# Log entry: density and elastic constant C12 of crystals of four elements

Calculated values, MACE-MPA-0 in MACE: density and elastic constant C12 for 18 crystals of four elements, one row per crystal.

```
crystal	density (g/cm³)	C12 (GPa)
Mg4PbAs2P2 (P4/mmm)	3.9	37
Ba2SrRuS6 (R-3)	4.1	51
AlGa6As3P4 (R3m)	4.3	52
CdCuC2O6 (R-3)	4.5	140
Si4Ge2SnC3 (P3m1)	4.6	78
Sr2TiZnO6 (P4/mmm)	5.1	84
Na2TaNbO6 (P4/m)	5.6	69
Na2NbBiO6 (R-3)	5.6	74
AlBiTeO2 (I4mm)	7.0	75
GaIn2BiO6 (R3)	7.7	127
ZrHf2NbO8 (I-42m)	8.1	144
Hf4Zn3SnO12 (Im-3)	8.3	112
Al4CoPtRh2 (P4/mmm)	8.8	131
ErCoCuB2 (I-4m2)	9.2	112
MnAgPtSn (F-43m)	11.4	126
ZrHfWC (P-6m2)	11.9	288
Hf4TiCN4 (R3m)	12.1	173
Ni2Ir5Si2Ge2 (P3m1)	13.7	300
```

Ni2Ir5Si2Ge2 has the highest density in the table (13.7 g/cm³), and Mg4PbAs2P2 has the lowest density (3.9 g/cm³). I see a tendency for the density to be higher where the elastic constant C12 is higher. One exception is CdCuC2O6: its elastic constant C12 is higher than that of AlBiTeO2 (140 GPa against 75 GPa), yet its density is lower (4.5 g/cm³ against 7.0 g/cm³). The 4 crystals that contain hafnium have a mean density of 10.1 g/cm³, the others one of 6.8 g/cm³.